Below are 8 films with (110) faces with their mean nearest-neighbour distance and surface energy. The values come from calculations with SevenNet-0, run in SevenNet.

| crystal | crystal structure | film | mean nearest-neighbour distance (Å) | surface energy (J/m²) |
|---|---|---|---|---|
| NiIr(110) | P4/mmm | 7.5 Å | 2.5607 | 2.4 |
| NiSi2(110) | fluorite | 7.7 Å | 2.3154 | 0.9 |
| Ti2CN(110) | P4/mmm | 4.3 Å | 2.0285 | 1.6 |
| FeN(110) | zinc blende | 7.4 Å | 1.7826 | 1.1 |
| Al2CoRu(110) | Heusler | 6.2 Å | 2.4774 | 2.2 |
| ZnAl3FeNi3(110) | P4mm | 6.2 Å | 2.4328 | 1.5 |
| TiVSi4(110) | F222 | 8.1 Å | 2.5045 | 1.9 |
| AlNi(110) | CsCl type | 10.1 Å | 2.4505 | 1.1 |

The mean nearest-neighbour distance and the surface energy tend to rise together. A larger mean nearest-neighbour distance mostly goes with a higher surface energy. The tendency does not hold for AlNi(110) and Ti2CN(110). The mean nearest-neighbour distance of AlNi(110) is larger (2.4505 Å, against 2.0285 Å for Ti2CN(110)). Its surface energy is lower (1.1 J/m², against 1.6 J/m²).